Calculated Fermi velocity, formation energy and density of crystals that contain carbon

This table contains calculated values of Fermi velocity, formation energy and density for 9 crystals that contain carbon. All calculations were done in GPAW 26.7.0 using PBE.

```json
[
  {"crystal": "ZrTaC2", "structure": "R-3m", "mean Fermi velocity (×10⁵ m/s)": 7.19, "formation energy (eV/atom)": -0.85, "density (g/cm³)": 10.2},
  {"crystal": "ScC2", "structure": "P6/mmm", "mean Fermi velocity (×10⁵ m/s)": 6.38, "formation energy (eV/atom)": 0.36, "density (g/cm³)": 4.6},
  {"crystal": "HfTiC2", "structure": "R-3m", "mean Fermi velocity (×10⁵ m/s)": 5.82, "formation energy (eV/atom)": -0.89, "density (g/cm³)": 9.1},
  {"crystal": "TaVCN", "structure": "P4/mmm", "mean Fermi velocity (×10⁵ m/s)": 5.07, "formation energy (eV/atom)": -0.72, "density (g/cm³)": 10.6},
  {"crystal": "NiC", "structure": "rock salt", "mean Fermi velocity (×10⁵ m/s)": 5.07, "formation energy (eV/atom)": 1.03, "density (g/cm³)": 7.0},
  {"crystal": "HfTaSiC", "structure": "R3m", "mean Fermi velocity (×10⁵ m/s)": 4.19, "formation energy (eV/atom)": -0.55, "density (g/cm³)": 11.1},
  {"crystal": "NbAlC2", "structure": "P3m1", "mean Fermi velocity (×10⁵ m/s)": 4.15, "formation energy (eV/atom)": -0.02, "density (g/cm³)": 4.8},
  {"crystal": "HfGeSnC", "structure": "R3m", "mean Fermi velocity (×10⁵ m/s)": 4.09, "formation energy (eV/atom)": 0.44, "density (g/cm³)": 7.9},
  {"crystal": "NbC", "structure": "WC type", "mean Fermi velocity (×10⁵ m/s)": 3.59, "formation energy (eV/atom)": -0.22, "density (g/cm³)": 7.5}
]
```

Crystals with a higher formation energy mostly have a lower density. HfTaSiC has a higher formation energy than HfTiC2 (−0.55 eV/atom against −0.89 eV/atom), but its density is higher (11.1 g/cm³ against 9.1 g/cm³). Of the crystals in the table, 3 contain tantalum. Their mean formation energy is −0.71 eV/atom, while that of the others is 0.12 eV/atom. PBE usually gives volumes slightly larger than measured, and so densities slightly too low.